The table below lists gap between filled and empty levels and maximum atomic spin moment for 11 silver-doped crystals, calculated with r2SCAN in VASP. The calculations used structures previously relaxed with PBEsol.

| crystal | crystal structure | defect | gap between filled and empty levels (eV) | max. spin moment of an atom (μB) |
|---|---|---|---|---|
| Cs2PdF6 | Fm-3m | Ag-doped, cell of 36 atoms | 0.000 | 0.43 |
| SrCdF4 | R-3m | Ag-doped, cell of 24 atoms | 1.204 | 0.60 |
| MnCuO2 | P-1 | Ag-doped, cell of 32 atoms | 0.782 | 3.67 |
| GeO2 | Pbcn | Ag-doped, cell of 24 atoms | 0.065 | 0.36 |
| SiGeO4 | C222_1 | Ag-doped, cell of 24 atoms | 0.000 | 0.21 |
| Cs2Mg2I3Br3 | P-6m2 | Ag-doped, cell of 30 atoms | 0.000 | 0.19 |
| Cs2HgS2 | Pbam | Ag-doped, cell of 30 atoms | 0.268 | 0.23 |
| MnO | R-3m | Ag-doped, −3.6% biaxial strain in the (0001) plane, cell of 28 atoms | 0.000 | 4.43 |
| Mg4H7F | Amm2 | Ag-doped, cell of 24 atoms | 0.329 | 0.27 |
| CdHClO | P6_3mc | Ag-doped, cell of 32 atoms | 0.000 | 0.41 |
| HfSiO4 | F-43m | Ag-doped, cell of 24 atoms | 0.022 | 0.20 |

Values of maximum atomic spin moment range from 0.19 μB for Ag-doped Cs2Mg2I3Br3 to 4.43 μB for Ag-doped MnO. In this table, gap between filled and empty levels and maximum atomic spin moment show no clear relation.